# Density of states near the Fermi level, substitution energy and change in volume per atom of point defects in crystals that contain sulfur

The table lists the density of states near the Fermi level, substitution energy and change in volume per atom of 16 point defects in crystals that contain sulfur, calculated with rVV10 in the unnamed plane-wave code.

\begin{tabular}{lrrrrr}
\hline
crystal & crystal structure & defect & DOS within 0.4 eV of the Fermi level (states/eV per atom) & substitution energy (eV) & change in volume (\%) \\
\hline
TaWSe3S & P3m1 & Sb-doped, cell of 24 atoms & 0.48 & 3.387 & 4.087 \\
Zr2HfTe2Se2S2 & C2 & Ta-doped, cell of 27 atoms & 0.28 & 2.021 & -1.743 \\
Cd2SeS & P4/nmm & As-doped, cell of 32 atoms & 0.32 & 1.996 & 0.864 \\
Zr2TiSe4S2 & P3m1 & Ta-doped, cell of 36 atoms & 0.37 & 1.667 & -1.317 \\
NbSnSeS3 & Cm & N-doped, cell of 36 atoms & 0.25 & 1.463 & -1.594 \\
Pt5Se8S2 & Cm & Bi-doped, cell of 30 atoms & 0.27 & 1.031 & 3.169 \\
ZrWTe2S2 & P-6m2 & As-doped, cell of 24 atoms & 0.53 & 0.603 & -1.558 \\
PdS2 & Pbca & Cl-doped, cell of 24 atoms & 0.26 & 0.433 & -0.411 \\
NbWS4 & P-6m2 & Ta-doped, cell of 24 atoms & 0.36 & 0.020 & 0.060 \\
Hf4TaTe4S6 & P-3m1 & I-doped, cell of 60 atoms & 0.39 & -0.392 & 0.068 \\
TiS2 & CdI2 type & Br-doped, cell of 27 atoms & 0.44 & -0.394 & 1.954 \\
Nb2PdSe2S4 & C2/m & Al-doped, cell of 45 atoms & 0.19 & -0.572 & 0.455 \\
TaS2 & P6\_3/mmc & Cl-doped, cell of 24 atoms & 0.55 & -0.663 & 0.391 \\
VMoTe3S & P3m1 & Br-doped, cell of 24 atoms & 0.36 & -1.043 & -1.117 \\
WMoSn2S8 & Pmm2 & Al-doped, cell of 24 atoms & 0.38 & -1.193 & -0.965 \\
Hf2TeSeS2 & P3m1 & Cl-doped, cell of 24 atoms & 0.30 & -1.421 & -1.675 \\
\hline
\end{tabular}

At the upper end of the range of substitution energy lies Sb-doped TaWSe3S with 3.387 eV. At the lower end lies Cl-doped Hf2TeSeS2 with -1.421 eV. In this table, the change in volume per atom does not follow the substitution energy in any clear way. Although the substitution energy is almost equal for Ta-doped Zr2HfTe2Se2S2 and As-doped Cd2SeS, at 2.021 eV and 1.996 eV, the change in volume per atom differs markedly: -1.743 % for Ta-doped Zr2HfTe2Se2S2 against 0.864 % for As-doped Cd2SeS. The defects are neutral, and their energies are given for atoms exchanged with the pure elements.